This section reports calculated formation energy, volume per atom and density for 11 crystals of space group I4/mmm. All values were obtained with PBEsol as implemented in VASP.

```
crystal   formation energy (eV/atom)  volume per atom (Å³)  density (g/cm³)
FePb2N2                       0.5924                  16.8            9.870
AlIn3                         0.1037                  23.5            6.556
Pt3Rh5                       -0.0145                  14.1           16.246
MgSb2                        -0.0469                  24.2            6.138
Hf2Cd                        -0.1087                  20.9           12.425
CoPtMo2                      -0.1630                  13.7           13.473
Hf2Zn                        -0.1789                  19.0           12.297
CaLaBi                       -0.7783                  32.4            6.627
Ba2HfTe4                     -1.2728                  37.0            6.185
Na4Br2O                      -1.5064                  21.4            2.964
Ba2In2O5                     -2.0079                  16.8            6.423
```

At the two ends of the range in volume per atom are CoPtMo2, with 13.7 Å³, and Ba2HfTe4, with 37.0 Å³. Crystals with a higher density tend to have a smaller volume per atom, although the relation is not strict.

The tendency does not hold for CaLaBi and Na4Br2O: with 6.627 g/cm³ the density of CaLaBi is higher than the 2.964 g/cm³ of Na4Br2O, while the volume per atom of CaLaBi, 32.4 Å³, is larger than that of Na4Br2O, 21.4 Å³. The higher density of CaLaBi compared with Na4Br2O, despite its larger volume per atom, follows from its mean atomic mass of 129 u, which exceeds the 38 u of Na4Br2O. The comparison of Hf2Cd with Ba2In2O5 gives a further counterexample. Here Hf2Cd has the higher density (12.425 g/cm³ versus 6.423 g/cm³), and its volume per atom, at 20.9 Å³, is nevertheless larger than the value of 16.8 Å³ for Ba2In2O5. Although Hf2Cd has the larger volume per atom, it is the denser of the two because its atoms are heavier on average, at 156 u against 65 u for Ba2In2O5.